Mean nearest-neighbour distance, layer spacing, energy above the bulk and minimum direct gap of sheets that contain antimony

With PBE+D3(BJ) in the unnamed plane-wave code, the mean nearest-neighbour distance, layer spacing, energy above the bulk and minimum direct gap were calculated for 11 sheets that contain antimony. The results are listed in the table.

\begin{tabular}{lrrrrr}
\hline
crystal & form & mean nearest-neighbour distance (Å) & layer spacing (Å) & energy above the bulk (J/m²) & minimum direct gap (eV) \\
\hline
BiSb3Te3Se3 & 2 layers & 2.931 & 9.787 & 0.5 & 0.421 \\
Sb2Te3 & 3 layers & 3.029 & 10.007 & 0.5 & 0.274 \\
Bi2Sb4Te7Se2 & 2 layers & 2.978 & 9.977 & 0.4 & 0.466 \\
BiSb3Te5S & 2 layers & 2.812 & 6.150 & 0.6 & 0.444 \\
InBi4SbTe9 & 2 layers & 3.038 & 10.087 & 0.5 & 0.544 \\
Bi3SbTe6 & 3 layers & 3.063 & 10.123 & 0.4 & 0.406 \\
Bi5SbTe8Se & 2 layers & 3.057 & 10.099 & 0.4 & 0.556 \\
Sb2Se3 & 2 layers & 2.672 & 5.963 & 0.5 & 0.896 \\
Bi2Sb2Te5S & 2 layers & 2.936 & 10.044 & 0.4 & 0.512 \\
Sb4Te4SeS & 2 layers & 2.840 & 9.922 & 0.4 & 0.511 \\
ScSbTe3 & 2 layers & 2.912 & 10.086 & 0.4 & 0.734 \\
\hline
\end{tabular}

On the whole, the mean nearest-neighbour distance is larger in crystals whose layer spacing is larger. The trend is not without exceptions. Against this tendency, the mean nearest-neighbour distance of ScSbTe3 (2.912 Å) is smaller than that of Bi2Sb4Te7Se2 (2.978 Å), although ScSbTe3 has a larger layer spacing (10.086 Å against 9.977 Å). Of all entries, the mean nearest-neighbour distance of Bi3SbTe6 is largest (3.063 Å). That of Sb2Se3 is smallest (2.672 Å).